Table of Debye temperature and formation energy for 9 crystals that contain phosphorus. The calculations were done in SevenNet with SevenNet-l3i5.

```
crystal       structure  elastic Debye temperature (K)  formation energy (eV/atom)
MnFeCo2P2        Pmn2_1                            428                      -0.607
Mo3AsP2             R32                            402                      -0.518
Al4SbAsP2          Pmm2                            362                      -0.448
Zn3Si2GeP6         P31m                            327                      -0.193
MgZn2Si2GeP6         Cm                            317                      -0.215
AlIn2P2N           Imm2                            313                      -0.243
InP           rock salt                            259                      -0.004
In4Sb3P           P-4m2                            179                      -0.130
In3AuP2Te2        P-4m2                            171                      -0.228
```

- The Debye temperature of MnFeCo2P2 is highest in the table at 428 K, while that of In3AuP2Te2 is lowest at 171 K.
- Formation energy and Debye temperature tend to move in opposite directions here: where the formation energy is higher, the Debye temperature is mostly lower.
- Not every pair follows it. For Zn3Si2GeP6 the formation energy is -0.193 eV/atom and for AlIn2P2N it is -0.243 eV/atom, but the Debye temperature of Zn3Si2GeP6 (327 K) is higher than that of AlIn2P2N (313 K).
- Splitting the table: the 4 crystals that contain indium average 230 K in Debye temperature, the rest 367 K.